## Crystals of space group C2/m, formation energy and transverse speed of sound

Below are the formation energy and transverse speed of sound for 8 crystals of space group C2/m. I computed every value with PET-MAD-S 1.6 in UPET.

| crystal | formation energy (eV/atom) | transverse speed of sound (km/s) |
|---|---|---|
| Ti2Nb3N5 | -1.498 | 4.2 |
| Sc3In2N5 | -1.298 | 4.5 |
| TiZnTl2S4 | -0.951 | 1.7 |
| Y2ScInN4 | -1.529 | 4.1 |
| Y2AlGe2Sn | -0.661 | 2.6 |
| Ca3Zr2HfN6 | -1.813 | 4.7 |
| TiW2SnS8 | -0.817 | 2.4 |
| TiTa5C6 | -0.808 | 3.4 |

Crystals with a higher transverse speed of sound mostly have a lower formation energy, though not in every case. I note Sc3In2N5 as an exception. Against Y2ScInN4, it has the higher transverse speed of sound (4.5 km/s against 4.1 km/s), while its formation energy is higher (-1.298 eV/atom against -1.529 eV/atom).